Crystals of space group R3m: calculated electronic permittivity, minimum direct gap and maximum zone-centre phonon frequency without LO shift

For 9 crystals of space group R3m, the electronic permittivity, minimum direct gap and maximum zone-centre phonon frequency without LO shift were calculated with PBE using VASP and are given below.

```
crystal	electronic relative permittivity	minimum direct gap (eV)	max. phonon at Γ, no LO shift (cm⁻¹)
NaPSeS	14.405	1.2	335.4
SnPbO2	10.107	1.3	414.2
AlInO3	4.030	2.3	631.1
CaSnO2	6.159	2.4	447.5
ScBN2	7.702	2.6	976.0
RbIO3	3.375	2.8	717.0
Li2ZrAlBO6	3.278	3.1	1116.6
CsLiICl	3.038	3.7	217.3
RbBrO3	2.687	4.0	758.7
```

In general, the electronic permittivity is lower where the minimum direct gap is larger. ScBN2 and AlInO3 run against this tendency. The minimum direct gap is 2.6 eV for ScBN2 and 2.3 eV for AlInO3, but the electronic permittivity of ScBN2, 7.702, is higher than that of AlInO3, 4.030. Among these crystals, the minimum direct gap is largest for RbBrO3, at 4.0 eV, and smallest for NaPSeS, at 1.2 eV.

Whether every crystal listed here can be synthesized is not established by these calculations. Some are known only as hypothetical structures.